This table holds calculated electron affinity, ionisation energy and band gap for 9 films that contain gallium, obtained with optB88-vdW in CP2K 2026.2. The geometries used here came from an earlier relaxation with PBE.

| crystal | crystal structure | film | electron affinity (eV) | ionisation energy (eV) | band gap (eV) |
|---|---|---|---|---|---|
| K3GaP2(110) | C2/c | 14.6 Å | 2.6 | 3.6 | 1.00 |
| AlGaIn2N4(11-20) | P3m1 | 8.4 Å | 4.9 | 5.6 | 0.73 |
| Al3Ga2SbAs4(11-20) | R3m | 6.2 Å | 4.9 | 5.2 | 0.31 |
| Ga2PN(11-20) | R3m | 5.3 Å | 4.8 | 5.4 | 0.62 |
| AlGaB2N4(11-20) | P3m1 | 5.8 Å | 3.4 | 5.4 | 2.01 |
| GaAs(110) | zinc blende | 10.2 Å | 4.3 | 5.1 | 0.79 |
| Al4GaSbAs4(11-20) | R3m | 4.1 Å | 3.7 | 5.5 | 1.83 |
| AlGa4As5(11-20) | R3m | 4.1 Å | 3.7 | 5.3 | 1.64 |
| VGaC2(10-10) | P6_3mc | 14.3 Å | 3.9 | 4.1 | 0.18 |

A larger band gap tended to go with a smaller electron affinity. AlGaIn2N4(11-20) and VGaC2(10-10) went against this. AlGaIn2N4(11-20) had the larger band gap, 0.73 eV against 0.18 eV, but its electron affinity, 4.9 eV, was larger than the 3.9 eV of VGaC2(10-10).